Table of defect formation energy and maximum gap near the Fermi level for point defects in crystals that contain gallium

I calculated the defect formation energy and maximum gap near the Fermi level of 8 point defects in crystals that contain gallium with PBEsol, using VASP, and collected the results in the table below.

```
crystal,crystal structure,defect,defect formation energy (eV),max. gap near the Fermi level (eV)
Ga4SbAs2P,Pmm2,"Sb-on-As antisite (site 2 of 2), cell of 32 atoms",0.53,0.3
GaInN2,P3m1,"N vacancy (site 2 of 6), cell of 35 atoms",1.67,0.4
AlGa2AsP2,Imm2,"As-on-Ga antisite (next to 4 P), cell of 30 atoms",2.30,0.5
AlGa3In2N6,P3m1,"N vacancy (site 1 of 6), cell of 47 atoms",2.64,0.7
YSc2Ga2N5,R-3m,"H interstitial, cell of 31 atoms",0.87,0.9
AlGa5PN5,R3,"N vacancy (site 3 of 3), cell of 23 atoms",3.66,1.5
AlGa2N3,Imm2,"N vacancy (next to 2 Al and 2 Ga), cell of 29 atoms",4.78,2.4
Li3Al2GaO6,C2/m,"Li-on-Al antisite, cell of 36 atoms",6.91,5.0
```

I find the highest defect formation energy for the Li-on-Al antisite in Li3Al2GaO6 (6.91 eV) and the lowest defect formation energy for the Sb-on-As antisite in Ga4SbAs2P (0.53 eV). Crystals with a higher defect formation energy mostly have a larger maximum gap near the Fermi level as well.

Against this tendency, the maximum gap near the Fermi level of the As-on-Ga antisite in AlGa2AsP2 (0.5 eV) is smaller than that of the H interstitial in YSc2Ga2N5 (0.9 eV), although the As-on-Ga antisite in AlGa2AsP2 has a higher defect formation energy (2.30 eV against 0.87 eV). For the 5 crystals that contain aluminium, the defect formation energy averages 4.06 eV, against 1.02 eV for the remaining ones. These are neutral defects. Any atom added or removed is taken from or given to the pure element.